# Films that contain aluminium: ionisation energy and minimum direct gap

Calculations with PBE in CP2K gave the ionisation energy and minimum direct gap of 15 films that contain aluminium shown in the table.

| crystal | crystal structure | film | ionisation energy (eV) | minimum direct gap (eV) |
|---|---|---|---|---|
| Al3In2Sb5(11-20) | R3m | 9.0 Å | 4.835 | 1.17 |
| Al4InAs2P3(11-20) | R3m | 8.0 Å | 5.626 | 1.57 |
| AlGa2P3(010) | – | 12 Å, P at the surface | 5.634 | 1.86 |
| Al4SbAs3(010) | Cm | 10.4 Å | 5.237 | 0.96 |
| AlGaIn2N4(11-20) | P3m1 | 5.1 Å | 5.207 | 0.61 |
| AlAs(110) | zinc blende | 4.1 Å | 5.665 | 2.13 |
| Al2O3(001) | C2/m | 16.5 Å | 6.558 | 2.74 |
| Al2GaP2N(100) | I-4m2 | 5.5 Å | 4.869 | 0.53 |
| AlN(10-10) | wurtzite | 8.1 Å | 5.678 | 2.60 |
| AlGa2AsP2(010) | – | 12 Å, As at the surface | 5.288 | 1.72 |
| GaAlN2(010) | Pmc2_1 | 16.5 Å | 5.740 | 2.33 |
| Al2In3As4P(010) | Cm | 6.3 Å | 5.107 | 0.87 |
| AlGa2SbP2(010) | – | 12 Å, Sb at the surface | 4.239 | 0.62 |
| NbAlO4(100) | C2/m | 5.8 Å | 7.557 | 3.82 |
| InAlSb2(11-20) | R3m | 4.5 Å | 4.977 | 1.38 |

In most cases, the larger the minimum direct gap, the higher the ionisation energy. Al3In2Sb5(11-20) and AlGaIn2N4(11-20) do not follow this tendency. The minimum direct gap of Al3In2Sb5(11-20) is larger (1.17 eV vs. 0.61 eV), yet its ionisation energy is lower than that of AlGaIn2N4(11-20) (4.835 eV vs. 5.207 eV). Crystals that contain antimony (4 entries) have a mean minimum direct gap of 1.03 eV, the others one of 1.89 eV.